Listed here are 10 crystals of space group Cm with their density and volume per atom, calculated at the PBE+D3(BJ) level using CP2K. I obtained the mean atomic mass from the formula, not from the calculations.

| crystal | density (g/cm³) | volume per atom (Å³) | mean atomic mass (u) |
|---|---|---|---|
| Cu2GeSe3 | 5.506 | 21.949 | 72.8 |
| Zn3CdTe2SeS | 5.346 | 26.200 | 84.3 |
| AlGa3In2Sb3As3 | 5.263 | 27.758 | 88.0 |
| AlAuBr2Cl2 | 4.881 | 25.781 | 75.8 |
| GaAlSb2 | 4.839 | 29.190 | 85.1 |
| Al4GaInN6 | 4.551 | 11.448 | 31.4 |
| AlAgBr2Cl2 | 4.157 | 24.336 | 60.9 |
| AlGaIn2P4 | 4.074 | 22.941 | 56.3 |
| AlCuBr2Cl2 | 3.836 | 23.180 | 53.5 |
| AlB5PN5 | 2.114 | 11.914 | 15.2 |

Of the crystals in the table, GaAlSb2 has the largest volume per atom (29.190 Å³) and Al4GaInN6 the smallest (11.448 Å³). As a tendency, the mean atomic mass and the volume per atom rise together: the crystals whose mean atomic mass is higher are mostly those whose volume per atom is larger.

Cu2GeSe3 does not fit this tendency: its mean atomic mass is higher than that of AlCuBr2Cl2 (72.8 u against 53.5 u), yet its volume per atom is smaller (21.949 Å³ against 23.180 Å³). The volume per atom increases steadily along AlCuBr2Cl2 23.180 Å³, AlAgBr2Cl2 24.336 Å³, AlAuBr2Cl2 25.781 Å³, where only one element changes, descending one group.